Calculated density of states near the Fermi level, density and mean nearest-neighbour distance of crystals of three elements

We used CP2K 2026.2 with LDA to calculate the density of states near the Fermi level, density and mean nearest-neighbour distance of 9 crystals of three elements. The table shows the values. The mean atomic mass is not a calculated result. It follows from the formula.

\begin{tabular}{lrrrr}
\hline
crystal & DOS within 0.2 eV of the Fermi level (states/eV per atom) & density (g/cm³) & mean nearest-neighbour distance (Å) & mean atomic mass (u) \\
\hline
CdSnTe2 (R-3m) & 0.29 & 7.10 & 3.03 & 121.6 \\
Zr2GaBi (Amm2) & 0.36 & 9.12 & 2.72 & 115.3 \\
Y2MgGe2 (P4/mbm) & 0.29 & 5.45 & 2.72 & 69.5 \\
ZrVSi2 (Pmn2\_1) & 0.65 & 5.59 & 2.47 & 49.6 \\
MnCo2Ge (Heusler) & 0.31 & 9.32 & 2.42 & 61.4 \\
VCrP2 (Imm2) & 0.58 & 5.65 & 2.31 & 41.2 \\
Ga3BAs4 (P3m1) & 0.02 & 5.42 & 2.29 & 65.0 \\
TiMoN2 (P-6m2) & 0.36 & 7.51 & 2.13 & 43.0 \\
VMoH (Cm) & 0.39 & 8.17 & 1.77 & 49.3 \\
\hline
\end{tabular}

The density of states near the Fermi level tends to fall as the mean atomic mass rises. The tendency does not hold for Zr2GaBi and Ga3BAs4. Although the mean atomic mass of Zr2GaBi is higher (115.3 u against 65.0 u), its density of states near the Fermi level is higher (0.36 states/eV per atom against 0.02 states/eV per atom). ZrVSi2 and VMoH have nearly the same mean atomic mass, 49.6 u and 49.3 u. Their densities of states near the Fermi level differ clearly, 0.65 states/eV per atom against 0.39 states/eV per atom.